Table of maximum zone-centre phonon frequency without LO shift, density and bulk modulus for crystals of three elements

Calculations with EAM, performed in LAMMPS, provide the maximum zone-centre phonon frequency without LO shift, density and bulk modulus of 10 crystals of three elements, which are shown in the table.

| crystal | structure | max. phonon at Γ, no LO shift (cm⁻¹) | density (g/cm³) | bulk modulus (GPa) |
|---|---|---|---|---|
| TiTaMo4 | Amm2 | 293.01 | 10.454 | 218 |
| Ni9PdPt2 | Cmmm | 289.16 | 12.208 | 199 |
| Fe2Co5Ni | P4/mmm | 311.65 | 8.607 | 162 |
| Fe2CoNi2 | R3m | 289.28 | 8.543 | 152 |
| AlAuPd6 | P4/mmm | 269.00 | 11.755 | 166 |
| Ti3TaW4 | Cmmm | 272.11 | 13.127 | 189 |
| AlCuAg | Imma | 313.53 | 6.802 | 101 |
| Fe4Co3Ni | Cmmm | 295.39 | 8.347 | 172 |
| Co10NiPd5 | Pm | 281.33 | 9.864 | 174 |
| Co4NiPd3 | Amm2 | 268.69 | 10.014 | 175 |

In this set, Ti3TaW4 stands at the top in density, with 13.127 g/cm³, and AlCuAg at the bottom, with 6.802 g/cm³. In general, the bulk modulus is higher where the density is higher, with some exceptions. The comparison of Fe2Co5Ni with Fe4Co3Ni runs against this pattern. Although Fe2Co5Ni has a higher density (8.607 g/cm³ versus 8.347 g/cm³), its bulk modulus of 162 GPa is lower than that of Fe4Co3Ni (172 GPa). If the table is divided into the 3 crystals that contain iron and the others, the mean density of the two groups is 8.499 g/cm³ and 10.603 g/cm³ respectively.